## Density and volume per atom for crystals of two elements

Using JDFTx with LDA, we calculated the density and volume per atom of 13 crystals of two elements, and the results are collected in the table. The mean atomic mass needs no calculation beyond the formula itself.

```
crystal,mean atomic mass (u),density (g/cm³),volume per atom (Å³)
MgB2 (P6/mmm),15.31,2.8,9.20
BP (zinc blende),20.89,3.1,11.29
Na2S (antifluorite),26.01,2.0,21.70
ZrB2 (P6/mmm),37.61,6.3,9.89
AlFe (CsCl type),41.41,6.1,11.20
BaH2 (P6_3/mmc),46.45,4.9,15.69
Na2Te (antifluorite),57.86,3.2,29.98
SnO (P4/nmm),67.35,6.7,16.62
InP (wurtzite),72.90,4.9,24.66
WSi2 (I4/mmm),80.00,10.1,13.11
MnI2 (CdI2 type),102.91,5.5,31.26
PbS (rock salt),119.63,8.0,24.95
SnSb (rock salt),120.23,7.3,27.49
```

Values of volume per atom range from 9.20 Å³ for MgB2 up to 31.26 Å³ for MnI2. In general, a larger volume per atom goes with a higher mean atomic mass in this table. Consider Na2S and WSi2. Although the volume per atom of Na2S is larger (21.70 Å³ against 13.11 Å³), its mean atomic mass is lower: 26.01 u against 80.00 u. The comparison of BP with ZrB2 runs against the tendency too: volume per atom is 11.29 Å³ for BP and 9.89 Å³ for ZrB2, so BP has the larger volume per atom, but mean atomic mass is 20.89 u for BP and 37.61 u for ZrB2, which makes it lower for BP. Similar volume per atom need not mean similar mean atomic mass: InP (24.66 Å³, 72.90 u) and PbS (24.95 Å³, 119.63 u) show this. The 3 crystals that contain boron have a mean volume per atom of 10.13 Å³, the others one of 21.67 Å³.

LDA usually gives volumes slightly smaller than measured, and so densities slightly too high.